## Calculation record: Fermi velocity and mean nearest-neighbour distance of crystals of three elements

Listed below are 8 crystals of three elements with their Fermi velocity and mean nearest-neighbour distance, calculated in the unnamed plane-wave code at the r2SCAN+SOC level.

<table>
<tr><th>crystal</th><th>mean Fermi velocity (×10⁵ m/s)</th><th>mean nearest-neighbour distance (Å)</th></tr>
<tr><td>LuPd2Sn (Heusler)</td><td>6.0</td><td>2.88</td></tr>
<tr><td>ScPd2Sn (Heusler)</td><td>5.2</td><td>2.83</td></tr>
<tr><td>TiPd2Sn (Heusler)</td><td>3.7</td><td>2.78</td></tr>
<tr><td>Al2SbAs (P4/mmm)</td><td>6.1</td><td>2.74</td></tr>
<tr><td>NbSiC2 (R3m)</td><td>3.4</td><td>1.96</td></tr>
<tr><td>WSiC2 (R3m)</td><td>3.4</td><td>1.93</td></tr>
<tr><td>MoSiC2 (R3m)</td><td>3.2</td><td>1.93</td></tr>
<tr><td>VSiC2 (R3m)</td><td>2.7</td><td>1.90</td></tr>
</table>

Crystals with a higher Fermi velocity tend to have a larger mean nearest-neighbour distance. Compared with ScPd2Sn, Al2SbAs has a higher Fermi velocity (6.1 ×10⁵ m/s against 5.2 ×10⁵ m/s) but a mean nearest-neighbour distance that is smaller (2.74 Å against 2.83 Å). This pair runs against the tendency. In the table, the mean nearest-neighbour distance of LuPd2Sn (2.88 Å) is the largest, and that of VSiC2 (1.90 Å) the smallest.